For 14 crystals of space group P-3m1, the density and formation energy were calculated with revPBE. The program used was SIESTA. The table below shows the results.

<table>
<tr><th>crystal</th><th>density (g/cm³)</th><th>formation energy (eV/atom)</th></tr>
<tr><td>ZrHfN2</td><td>10.174</td><td>-1.77</td></tr>
<tr><td>VMoN2</td><td>7.618</td><td>-0.81</td></tr>
<tr><td>AlMoN2</td><td>6.626</td><td>-0.71</td></tr>
<tr><td>Ni7IrSi4</td><td>8.524</td><td>-0.46</td></tr>
<tr><td>Ni7RuSi4</td><td>7.476</td><td>-0.46</td></tr>
<tr><td>CoNi7Si4</td><td>7.168</td><td>-0.44</td></tr>
<tr><td>Ca2MgNi3H9</td><td>3.754</td><td>-0.35</td></tr>
<tr><td>TaVC2</td><td>9.833</td><td>-0.26</td></tr>
<tr><td>CuAu2Pt3Sn6</td><td>11.024</td><td>-0.26</td></tr>
<tr><td>CaMg2Ni3H9</td><td>3.745</td><td>-0.24</td></tr>
<tr><td>MgAl2C2</td><td>2.873</td><td>-0.10</td></tr>
<tr><td>Ni3CuAu2Sn6</td><td>9.353</td><td>-0.06</td></tr>
<tr><td>In3CuAu2Sn6</td><td>7.651</td><td>0.02</td></tr>
<tr><td>MgTl2C2</td><td>8.248</td><td>1.28</td></tr>
</table>

Among these crystals, the formation energy ranges from -1.77 eV/atom for ZrHfN2 to 1.28 eV/atom for MgTl2C2. Knowing the formation energy of a crystal in this table does not tell us much about its density. Split the table in two groups. The 3 crystals that contain nitrogen have a mean formation energy of -1.10 eV/atom, and all others have a mean of -0.12 eV/atom.

These calculations say nothing about whether every crystal listed can actually be made. Some are known only from calculations.